**Crystals of space group P4mm: calculated elastic constant C11 and elastic constant C44**

The following table summarises elastic constant C11 and elastic constant C44 for 11 crystals of space group P4mm. The values were computed in SevenNet 0.13.0 at the SevenNet-l3i5+D3(BJ) level.

| crystal | C11 (GPa) | C44 (GPa) |
|---|---|---|
| ScAl2GaN4 | 440.19 | 169.0 |
| Li2TaNbO6 | 306.17 | 34.4 |
| Sr2HfTiO6 | 287.31 | 78.5 |
| HfTiPb2O6 | 254.65 | 38.6 |
| TiSnPb2O6 | 250.27 | 49.7 |
| NaTi2BiO6 | 227.39 | 34.6 |
| LuScBr2O2 | 155.16 | 9.9 |
| TiSnO3 | 154.00 | 26.4 |
| Ba2SnPbF8 | 87.26 | 8.9 |
| AgBiO2 | 59.80 | 14.3 |
| AgSbO2 | 59.36 | 6.8 |

Of the crystals listed, ScAl2GaN4 has the highest elastic constant C11, at 440.19 GPa, and AgSbO2 the lowest, at 59.36 GPa. On the whole, the elastic constant C11 is higher where the elastic constant C44 is higher, although the tendency is not strict. One departure from this is found for TiSnPb2O6 compared with Li2TaNbO6. The elastic constant C44 is higher for TiSnPb2O6 (49.7 GPa against 34.4 GPa), but the elastic constant C11 is lower (250.27 GPa against 306.17 GPa).